r2SCAN+SOC calculations in the unnamed plane-wave code supplied the mean nearest-neighbour distance and band gap of the 14 crystals that contain oxygen in the following table.

| crystal | mean nearest-neighbour distance (Å) | band gap (eV) |
|---|---|---|
| BaSnO3 (cubic perovskite) | 2.237 | 1.568 |
| Ba2IrO4 (I4/mmm) | 2.215 | 0.000 |
| SrTaO3 (cubic perovskite) | 2.183 | 0.000 |
| Sr2LiReO6 (Fm-3m) | 2.069 | 2.106 |
| SrTiO3 (R-3) | 1.999 | 4.127 |
| ZrHf2TiO8 (I-4) | 1.973 | 3.890 |
| VAg3O4 (I-42m) | 1.946 | 0.826 |
| BaMoO4 (I4_1/a) | 1.935 | 4.498 |
| InCuO2 (R-3m) | 1.917 | 0.673 |
| LiOsO3 (R-3c) | 1.910 | 0.000 |
| MgTiO3 (R-3) | 1.900 | 4.056 |
| WO3 (ReO3 type) | 1.897 | 0.748 |
| W18O49 (P2/m) | 1.885 | 0.000 |
| SiO2 (P4_12_12) | 1.612 | 6.341 |

Between mean nearest-neighbour distance and band gap the table reveals no consistent trend.